### Calculated density of states near the Fermi level and lattice parameter a of crystals with the rutile structure

This table summarizes density of states near the Fermi level and lattice parameter a of 14 crystals with the rutile structure, as computed at the LDA level with SIESTA 5.4.2.

| crystal | DOS within 0.2 eV of the Fermi level (states/eV per atom) | a (Å) |
|---|---|---|
| IrO2 | 0.449 | 4.43 |
| OsO2 | 0.457 | 4.42 |
| Ti2N | 0.470 | 4.87 |
| MgSi2 | 0.487 | 5.15 |
| NbO2 | 0.505 | 4.89 |
| NbS2 | 0.517 | 5.97 |
| WS2 | 0.534 | 5.79 |
| MgGe2 | 0.551 | 5.32 |
| RhO2 | 0.573 | 4.43 |
| PdF2 | 0.739 | 4.70 |
| PbSe2 | 0.894 | 6.49 |
| VSe2 | 0.929 | 5.97 |
| NiO2 | 0.962 | 4.21 |
| CuO2 | 0.976 | 4.30 |

Across these crystals, lattice parameter a does not follow density of states near the Fermi level in any evident way. With 6.49 Å, the lattice parameter a of PbSe2 is the largest in the set. At the other end, NiO2 has 4.21 Å.